We calculated minimum direct gap, ionisation energy and electron affinity for 8 films with (100) faces. The method was PBEsol and the program was GPAW with local orbitals. The results are collected in the table below. These results rest on structures relaxed with r2SCAN, which is another method than the one used here.

| crystal | crystal structure | film | minimum direct gap (eV) | ionisation energy (eV) | electron affinity (eV) |
|---|---|---|---|---|---|
| Sc2GeTe4(100) | I-4m2 | 8.7 Å | 0.682 | 4.820 | 4.18 |
| In3As2P(100) | I-4m2 | 8.5 Å | 0.996 | 4.937 | 3.94 |
| SiGe(100) | Ama2 | 7.8 Å, H-capped | 1.158 | 4.440 | 3.28 |
| ZrHfS4(100) | I-4m2 | 10.1 Å | 1.274 | 6.088 | 5.29 |
| Cd3SeS2(100) | Imm2 | 8.4 Å | 1.568 | 5.969 | 4.40 |
| Cd2SeS(100) | Pmn2_1 | 6.3 Å | 1.638 | 5.803 | 4.16 |
| SiO2(100) | I4_1/amd | 5.3 Å | 4.330 | 6.755 | 2.63 |
| ScTaO4(100) | I-4m2 | 3.9 Å | 4.459 | 7.364 | 3.35 |

The minimum direct gap is largest for ScTaO4(100) (4.459 eV) and smallest for Sc2GeTe4(100) (0.682 eV). For most crystals here, the ionisation energy and the minimum direct gap change in the same direction. A higher ionisation energy usually comes with a larger minimum direct gap. Not every pair fits. Compare ZrHfS4(100) (ionisation energy 6.088 eV, minimum direct gap 1.274 eV) with Cd2SeS(100) (ionisation energy 5.803 eV, minimum direct gap 1.638 eV). The ionisation energy is higher for ZrHfS4(100), and yet the minimum direct gap is smaller.